The electronic permittivity and band gap of 6 crystals that contain caesium were computed with PBEsol in VASP. The table collects the results. The structures used here had been relaxed with PBE.

```
crystal,structure,electronic relative permittivity,band gap (eV)
CsCdF3,cubic perovskite,2.6,3.1
Cs2AgSbCl6,Fm-3m,4.5,1.3
Cs2BrCl,R-3m,2.5,4.3
CsKTeCl6,F-43m,3.2,2.6
Cs2ZrCl6,Fm-3m,2.8,3.7
Cs2AgAsCl6,Fm-3m,4.9,1.2
```

The band gap is largest for Cs2BrCl and smallest for Cs2AgAsCl6. The band gap tends to be smaller in crystals whose electronic permittivity is higher. Cs2ZrCl6 and CsCdF3 go against this tendency. The electronic permittivity of Cs2ZrCl6 is higher (2.8 against 2.6), yet its band gap is larger (3.7 eV against 3.1 eV).

Band gaps calculated with PBEsol are usually smaller than measured ones.